**Comparing formation energy, mean nearest-neighbour distance and density among crystals of space group P4/mmm that contain vanadium**

The table below lists the formation energy, mean nearest-neighbour distance and density of 9 crystals of space group P4/mmm that contain vanadium. All values were calculated with MACE-MPA-0 in MACE.

\begin{tabular}{lrrr}
\hline
crystal & formation energy (eV/atom) & mean nearest-neighbour distance (Å) & density (g/cm³) \\
\hline
V3Cd8Pd & 0.192 & 2.96 & 8.4 \\
NbV & 0.048 & 2.71 & 7.6 \\
V3Zn8Pt & -0.095 & 2.71 & 8.4 \\
TiVGe2 & -0.208 & 2.53 & 6.3 \\
V3Cr5 & -0.075 & 2.50 & 6.9 \\
TiVSi2 & -0.234 & 2.47 & 4.3 \\
TaVN2 & -0.996 & 2.13 & 11.0 \\
TiVC2 & -0.708 & 2.12 & 5.4 \\
ScV4N5 & -0.629 & 1.85 & 3.5 \\
\hline
\end{tabular}

Among these crystals, the formation energy is highest for V3Cd8Pd and lowest for TaVN2, with values of 0.192 eV/atom and -0.996 eV/atom respectively. When we compare mean nearest-neighbour distance and formation energy, we find that the two tend to rise together: a larger mean nearest-neighbour distance mostly goes with a higher formation energy.

The tendency does not hold for every pair. Compare TaVN2 and ScV4N5: TaVN2 has the larger mean nearest-neighbour distance (2.13 Å against 1.85 Å), while its formation energy is lower (-0.996 eV/atom against -0.629 eV/atom). The series TiVC2 -0.708 eV/atom, TiVSi2 -0.234 eV/atom, TiVGe2 -0.208 eV/atom is instructive. Only one element changes, moving down a group of the periodic table, and the formation energy rises at every step.